**Calculated values: density and basal-plane phonon-limited resistivity at 300 K of crystals that contain magnesium**

This table gives calculated density and basal-plane phonon-limited resistivity at 300 K for 14 crystals that contain magnesium. The calculations used PBEsol and were run in the unnamed code.

| crystal | density (g/cm³) | basal-plane phonon-limited resistivity at 300 K (μΩ cm) |
|---|---|---|
| SrMg2InGe (I4mm) | 4.30 | 13.74 |
| BaMgGa (P4/nmm) | 4.36 | 52.62 |
| LiMg (P4/mmm) | 1.30 | 6.73 |
| MgTaPt2 (P4/mmm) | 15.79 | 10.05 |
| MgAlSi (P4/nmm) | 2.46 | 8.02 |
| LaMg2Ge2 (P-3m1) | 4.51 | 21.18 |
| BaMgIn3 (I-4m2) | 5.89 | 26.24 |
| Mg2Ni3P (R-3m) | 5.65 | 25.05 |
| MgTi4InC2 (P-6m2) | 4.93 | 13.52 |
| Y3Mg2Zn (P-3m1) | 4.25 | 68.69 |
| MgZr2Ti (P4/mmm) | 5.06 | 35.94 |
| Y3Mg2Al (P-3m1) | 3.79 | 52.97 |
| BaMgAl3 (I-4m2) | 3.30 | 18.22 |
| BaMgGa3 (I-4m2) | 5.35 | 27.51 |

The basal-plane phonon-limited resistivity at 300 K and the density of these crystals show no evident connection. Along BaMgAl3 18.22 μΩ cm, BaMgGa3 27.51 μΩ cm, BaMgIn3 26.24 μΩ cm, where a single element is exchanged for the one below it in the periodic table, the basal-plane phonon-limited resistivity at 300 K follows no uniform direction. The highest basal-plane phonon-limited resistivity at 300 K belongs to Y3Mg2Zn (68.69 μΩ cm), the lowest to LiMg (6.73 μΩ cm).